Fermi velocity and density of states near the Fermi level across crystals of the Cu3Au type

We now look at 10 crystals of the Cu3Au type. Their Fermi velocity and density of states near the Fermi level, as given below, come from PBEsol calculations carried out in VASP.

| crystal | mean Fermi velocity (×10⁵ m/s) | DOS within 0.2 eV of the Fermi level (states/eV per atom) |
|---|---|---|
| V3Ag | 2.423 | 1.640 |
| Zr3Ag | 2.852 | 1.301 |
| Nb3Si | 3.331 | 1.032 |
| Ir3Si | 2.975 | 0.931 |
| Ir3W | 4.717 | 0.678 |
| GdPt3 | 4.153 | 0.669 |
| ThPt3 | 2.033 | 0.553 |
| Li3Si | 6.558 | 0.504 |
| CuSn3 | 8.481 | 0.442 |
| Li3Au | 7.089 | 0.326 |

Crystals with a higher density of states near the Fermi level mostly have a lower Fermi velocity, although this is a tendency rather than a strict rule. Compare Nb3Si with ThPt3. Although the density of states near the Fermi level of Nb3Si (1.032 states/eV per atom) is higher than that of ThPt3 (0.553 states/eV per atom), the Fermi velocity of Nb3Si (3.331 ×10⁵ m/s) is higher than that of ThPt3 (2.033 ×10⁵ m/s). The highest Fermi velocity in the table belongs to CuSn3 (8.481 ×10⁵ m/s). The lowest Fermi velocity belongs to ThPt3 (2.033 ×10⁵ m/s).